# Electron affinity, surface energy and minimum direct gap of films with (11-20) faces: calculated values

For 10 films with (11-20) faces I computed the electron affinity, surface energy and minimum direct gap with PBE in Quantum ESPRESSO 7.5. The table gives the results.

| crystal | crystal structure | film | electron affinity (eV) | surface energy (J/m²) | minimum direct gap (eV) |
|---|---|---|---|---|---|
| AlAgO2(11-20) | R-3m | 7.3 Å | 3.8 | 1.13 | 1.4 |
| InCuO2(11-20) | R-3m | 8.4 Å | 4.4 | 0.83 | 0.2 |
| Ga2In2AsP3(11-20) | R3m | 10.2 Å | 4.1 | 0.51 | 1.1 |
| InSb(11-20) | wurtzite | 7.0 Å | 4.2 | 0.32 | 1.1 |
| GeTe(11-20) | R3m | 16.9 Å | 4.1 | 0.26 | 0.7 |
| MgCd4Se5(11-20) | R3m | 4.4 Å | 3.8 | 0.24 | 2.0 |
| MgZn4Te5(11-20) | R3m | 4.4 Å | 3.1 | 0.19 | 2.4 |
| InAuTe2(11-20) | R3m | 9.3 Å | 4.2 | 0.12 | 0.8 |
| HgCdTe2(11-20) | R3m | 4.7 Å | 3.7 | 0.12 | 1.5 |
| ZnHg2SeS2(11-20) | P3m1 | 8.3 Å | 4.7 | 0.11 | 1.0 |

At the top of the range in surface energy is AlAgO2(11-20) with 1.13 J/m², at the bottom ZnHg2SeS2(11-20) with 0.11 J/m². I find no clear link between the surface energy and the minimum direct gap in this set. For the 4 crystals that contain tellurium, the surface energy averages 0.17 J/m², while the others average 0.52 J/m².